This table lists the densities of states near the Fermi level of 11 crystals that contain tantalum, calculated with revTPSS in VASP 6.6.1. All calculations start from structures previously relaxed with PBEsol. The mean atomic mass is determined by the formula and is therefore independent of the method used.

| crystal | mean atomic mass (u) | DOS within 0.2 eV of the Fermi level (states/eV per atom) |
|---|---|---|
| TaV2 (cubic Laves) | 94 | 1.273 |
| TaNbMo2 (C2/m) | 116 | 0.652 |
| TaRuN (P4/nmm) | 99 | 0.650 |
| TiTaSiGe (Pmmm) | 82 | 0.509 |
| Zr2TaP3 (I4/mmm) | 76 | 0.503 |
| HfTa2WSi4 (Pm) | 105 | 0.474 |
| TaNbO4 (Cmmm) | 56 | 0.453 |
| Ta2Mo3C5 (P-6m2) | 71 | 0.420 |
| TaNi2PtSi4 (Pm) | 76 | 0.381 |
| Zr2TaN3 (I4/mmm) | 68 | 0.351 |
| TaNbCN (R3m) | 75 | 0.291 |

A higher density of states near the Fermi level goes, for most of the crystals, with a higher mean atomic mass. TaNbO4 and TaNbCN run against the tendency: with a density of states near the Fermi level of 0.453 states/eV per atom against 0.291 states/eV per atom, TaNbO4 has the higher density of states near the Fermi level, whereas its mean atomic mass, 56 u against 75 u, is lower. Within the table, the density of states near the Fermi level is highest for TaV2, at 1.273 states/eV per atom, and lowest for TaNbCN, at 0.291 states/eV per atom.

The data set includes crystals that exist only on paper. Whether each of them can be made is not something these calculations reveal.